The values in the following table, the volume per atom and minimum optical phonon frequency of 13 crystals of space group C2/m, were obtained from MACE-MPA-0 calculations in MACE 0.3.16.

```
crystal     volume per atom (Å³)  min. optical phonon at Γ (cm⁻¹)
Sc5B2N7                    11.20                           −221.6
Hf2Ti3O10                  10.02                           −175.9
La4ZnPdO8                  15.74                           −157.5
Na7LiO4                    15.78                           −115.3
Ba2LaAg5O6                 17.60                             29.7
Co3PdGe4                   13.91                             60.7
VCrPt4                     14.72                             70.9
Pt2W3Si4                   14.40                             76.1
YIn4N5                     13.40                             94.1
CoRuSi4                    13.86                             98.1
Zr2Ta5C7                   11.63                             98.5
MnFe3Ni8                   11.32                            124.3
ZrNb5C6                    11.67                            135.6
```

For these crystals, there is no evident connection between the minimum optical phonon frequency and the volume per atom. The largest volume per atom belongs to Ba2LaAg5O6 (17.60 Å³) and the smallest to Hf2Ti3O10 (10.02 Å³). Negative values in the phonon table are how imaginary frequencies are written, so any structure whose row contains one is not stable in this form.